The table lists the layer spacing and band gap of 6 sheets that contain oxygen, calculated with optB88-vdW in SIESTA 5.4.2.

```
crystal                    form  layer spacing (Å)  band gap (eV)
FeCoO4                 2 layers             4.3501            0.0
SnO2                   2 layers             4.5068            1.9
GaInO2   turned 180°, O over In             5.8830            0.0
SnO                    2 layers             6.0726            2.0
MoO3                   2 layers             7.0552            1.5
FeClO                  2 layers             7.8329            0.0
```

For these crystals, knowing the band gap says little about the layer spacing.